### Crystals that contain oxygen: volume per atom and density

The data cover 6 crystals that contain oxygen. Their volume per atom and density were computed in SevenNet at the SevenNet-0 level. The mean atomic mass follows directly from the formula of each crystal.

```
crystal             volume per atom (Å³)  mean atomic mass (u)  density (g/cm³)
YCrO4 (I4_1/a)                    12.162                    34             4.66
SrCaZrSnO6 (F-43m)                14.118                    43             5.10
Li2CuW2O8 (P-1)                   11.383                    44             6.43
Sr2LaNbO6 (P4/mmm)                16.377                    50             5.10
Hf3TiO8 (Amm2)                    11.032                    59             8.92
KNaBi8I2O12 (Immm)                26.126                    91             5.77
```

In most cases, the crystal with the higher density also has the higher mean atomic mass. Some pairs break this pattern. Li2CuW2O8 and Sr2LaNbO6 go against this tendency. Li2CuW2O8 has the higher density of the two (6.43 g/cm³ against 5.10 g/cm³). Yet its mean atomic mass is lower (44 u against 50 u). Sr2LaNbO6 is less dense than Li2CuW2O8. Its atoms are heavier. Each atom of Sr2LaNbO6 occupies 16.377 Å³, each atom of Li2CuW2O8 only 11.383 Å³. That difference in volume explains the density fully. The density ranges from 4.66 g/cm³ for YCrO4 to 8.92 g/cm³ for Hf3TiO8.

The calculations cover crystals that may never have been made. Some of them exist only on paper.